For 11 crystals of space group P4mm, the mean nearest-neighbour distance and density were calculated with r2SCAN+rVV10, using VASP 6.6.1. The values are collected below. The mean atomic mass needs no calculation of the crystal. It is fixed by the chemical formula.

```
crystal     mean nearest-neighbour distance (Å)  density (g/cm³)  mean atomic mass (u)
SnPbO3                                   2.1392            9.099                  74.8
SrPbO2                                   2.3688            7.742                  81.7
ZnCdPbO3                                 2.1529            7.594                  72.2
MgSnO3                                   1.9977            4.711                  38.2
MgCd2Sn3O6                               2.1685            5.843                  58.4
MgPbO2                                   2.0830            6.370                  65.9
ZnCdCuO3                                 2.0274            6.373                  48.2
Pb4TeSe3                                 3.0366            8.174                 149.2
GeSnI2O2                                 2.5699            5.987                  79.5
GeSnSe2                                  2.7258            5.572                  87.3
ZnGeO2                                   1.9990            4.920                  42.5
```

The largest mean nearest-neighbour distance in the set belongs to Pb4TeSe3 at 3.0366 Å, the smallest to MgSnO3 at 1.9977 Å. Crystals with a larger mean nearest-neighbour distance mostly have a higher mean atomic mass as well, though not in every case. This does not hold for MgCd2Sn3O6 against SnPbO3. With 2.1685 Å its mean nearest-neighbour distance is larger than the 2.1392 Å of SnPbO3, but its mean atomic mass is lower: 58.4 u compared with 74.8 u. Not all of these crystals are necessarily possible to make. The calculations do not settle that, and some exist only on paper.